### Computed net spin moments per atom of selected crystals that contain indium

Using VASP with PBE+U, the net spin moments per atom of 6 crystals that contain indium were calculated, and they are listed in the following table. Before these calculations, the structures were relaxed with a different method, PBE. The column for mean atomic mass follows from the formula of each crystal and does not depend on the calculations.

| crystal | structure | net moment per atom (μB) | mean atomic mass (u) |
|---|---|---|---|
| GdLuIn2 | Heusler | 1.833 | 140.5 |
| SmLuIn2 | Heusler | 1.463 | 138.7 |
| TiIn3O6 | R3 | 0.059 | 48.8 |
| Mn2In2N3Cl3 | P-6m2 | 0.742 | 48.8 |
| LiInNi2F8 | I422 | 0.333 | 32.6 |
| LiCr2InF8 | I422 | 0.667 | 31.5 |

The largest net spin moment per atom belongs to GdLuIn2, at 1.833 μB, while TiIn3O6 has the smallest, at 0.059 μB. Crystals with a higher mean atomic mass mostly have a larger net spin moment per atom as well. An exception is TiIn3O6, whose mean atomic mass of 48.8 u is higher than that of LiCr2InF8 (31.5 u), while its net spin moment per atom, 0.059 μB, is smaller than that of LiCr2InF8, 0.667 μB. Not all of these crystals are known to be makeable, since some exist only on paper, and calculations of this kind do not settle the question.